# Computed lattice parameter c and minimum optical phonon frequency in crystals of space group I-42m that contain selenium

We calculated the lattice parameter c and minimum optical phonon frequency of 11 crystals of space group I-42m that contain selenium with MACE-MPA-0 in MACE and give the results in the table.

\begin{tabular}{lrr}
\hline
crystal & c (Å) & min. optical phonon at Γ (cm⁻¹) \\
\hline
Cu2ZnSnSe4 & 11.57 & 57 \\
Mg2ZnCdSe4 & 11.93 & 56 \\
ZnCu2PbSe4 & 11.69 & 48 \\
HfZnCu2Se4 & 11.44 & 44 \\
CaCu2SnSe4 & 11.15 & 41 \\
Cu2HgSiSe4 & 11.05 & 36 \\
Zr2HfTiSe8 & 13.53 & 14 \\
Zr3TiSe8 & 13.59 & 12 \\
GaHgSe2 & 9.08 & -41 \\
HfTi3Se8 & 13.38 & -46 \\
SrCaPb2Se6 & 11.75 & -105 \\
\hline
\end{tabular}

Sorted by lattice parameter c, the crystals show no clear pattern in their minimum optical phonon frequencies. When a frequency in this table is negative, it should be read as imaginary. The presence of an imaginary frequency tells us that this form of the structure is not stable.